Table of maximum gap near the Fermi level, distance to the site's neighbours and change in volume per atom for point defects in crystals that contain sulfur

For 20 point defects in crystals that contain sulfur, the table gives the maximum gap near the Fermi level, distance to the site's neighbours and change in volume per atom as we calculate them with PBEsol, using GPAW.

```
crystal	crystal structure	defect	max. gap near the Fermi level (eV)	mean distance to neighbours (Å)	change in volume (%)
InS	Pnnm	6.25% Cd	0.5	2.63	-2.71
Ge2TeS	Cm	C-doped, cell of 32 atoms	0.3	2.81	-1.53
TaCu3Se3S	R3m	Ti-doped, cell of 32 atoms	1.5	2.38	-0.53
CdS	wurtzite	Al-doped, cell of 36 atoms	1.1	2.30	-0.37
GePbTeS	R3m	Bi-doped, cell of 28 atoms	0.3	2.80	-0.34
Cd4Se3S	Pm	8.33% As	0.5	2.57	-0.20
MgCdTeS	R3m	Ga-doped, cell of 28 atoms	0.5	2.52	-0.16
Zn6SeS5	P3m1	6.67% As	1.5	2.38	0.72
Ga2CdS4	I-4	10% Si	2.1	2.17	0.82
MgCdS2	P3m1	In-doped, cell of 36 atoms	1.7	2.56	1.09
FeS2	Pa-3	12.5% P	0.2	2.22	1.14
Zn5Cd3S8	P3m1	4.17% Cl	0.8	2.63	1.60
Li2S	antifluorite	Na-doped, cell of 48 atoms	3.2	2.61	1.67
MgIn2S4	spinel	Br-doped, cell of 28 atoms	1.6	2.88	1.71
ZnCd2SeS2	Imm2	Br-doped, cell of 30 atoms	1.0	2.78	2.23
ZnCd5SeS5	P2	Cl-doped, cell of 24 atoms	0.9	2.73	2.45
ZnS	wurtzite	12.5% Ga	1.6	2.44	2.85
ZnHgS2	Cm	Br-doped, cell of 36 atoms	0.4	2.83	3.03
SnS2	I4_1/amd	Ca-doped, cell of 24 atoms	0.9	2.81	3.57
Cs2S3	Cmc2_1	16.7% As	0.5	2.19	5.12
```

We find no clear link between maximum gap near the Fermi level and distance to the site's neighbours here. The maximum gap near the Fermi level ranges from 0.2 eV for FeS2 with 12.5% P to 3.2 eV for Na-doped Li2S. The 3 crystals that contain tellurium have a mean maximum gap near the Fermi level of 0.4 eV, the others one of 1.2 eV.